**Worked example: density of states near the Fermi level and net spin moment per atom of films with (001) faces that contain nickel**

For this exercise, 11 films with (001) faces that contain nickel were calculated with PBE in SIESTA, and the table gives their density of states near the Fermi level and net spin moment per atom.

| crystal | crystal structure | film | DOS within 0.2 eV of the Fermi level (states/eV per atom) | net moment per atom (μB) |
|---|---|---|---|---|
| Fe5Ni7Cu2(001) | – | 9 Å, Cu at the surface | 1.00 | 1.324 |
| MnNi2Ge2(001) | Cmcm | 9.9 Å | 0.61 | 0.671 |
| Fe2NiO3(001) | I4/mmm | 6.5 Å | 0.87 | 1.662 |
| Fe2NiPt3(001) | P2/m | 19.8 Å | 1.01 | 1.340 |
| CoNiH2(001) | – | 7 Å, Co at the surface | 0.91 | 0.401 |
| CoNi2CuIr(001) | – | 12 Å, Ir at the surface | 1.31 | 0.516 |
| FeCoNi(001) | P2/m | 6.1 Å | 0.95 | 1.731 |
| FeNi(001) | P2/m | 6.2 Å | 0.91 | 1.740 |
| Mn2Fe5Ni7(001) | – | 9 Å, Mn at the surface | 1.00 | 1.891 |
| Fe5Ni7Ru2(001) | – | 9 Å, Ru at the surface | 1.22 | 1.482 |
| Ni(001) | fcc | 14.1 Å | 1.73 | 0.668 |

The density of states near the Fermi level does not follow the net spin moment per atom in any clear way for these crystals.